The table below lists the volume per atom, formation energy and density of states near the Fermi level of 11 crystals that contain silver, calculated with r2SCAN+SOC in the unnamed code. Keep in mind that the mean atomic mass is given by the formula. It is not an output of the calculations.

```
crystal	volume per atom (Å³)	formation energy (eV/atom)	mean atomic mass (u)	DOS within 0.2 eV of the Fermi level (states/eV per atom)
AgRu2W (Heusler)	14.883	0.36	123.46	0.915
Cu2Ag (P4/nmm)	14.016	0.18	78.32	0.289
Ta3AgPtW3 (Pmmm)	16.597	0.07	174.66	0.745
TiAgRuW (P4mm)	15.893	0.04	110.16	0.519
AgPt (Pmmn)	16.189	-0.02	151.48	0.393
InAg5 (R32)	17.919	-0.04	109.03	0.250
InAgAu2Sb (P3m1)	22.372	-0.05	147.68	0.372
AgPtBi2 (P-3m1)	24.586	-0.07	180.23	0.399
AgPd2Sn (P4/mmm)	16.868	-0.31	109.86	0.580
Y3Zn2Ag (P4/mmm)	22.994	-0.39	84.22	0.767
LaAgBiSb (P4/nmm)	27.775	-0.79	144.38	0.191
```

- Of all crystals in the table, LaAgBiSb has the largest volume per atom (27.775 Å³), and Cu2Ag has the smallest volume per atom (14.016 Å³).
- Crystals with a larger volume per atom tend to have a lower formation energy.
- Not every pair fits. Take InAgAu2Sb (volume per atom 22.372 Å³, formation energy −0.05 eV/atom) and AgPd2Sn (volume per atom 16.868 Å³, formation energy −0.31 eV/atom): InAgAu2Sb has the larger volume per atom, yet its formation energy is higher.
- If you split the table into the 3 crystals that contain tungsten and the rest, the mean volume per atom is 15.791 Å³ for the first group and 20.340 Å³ for the second.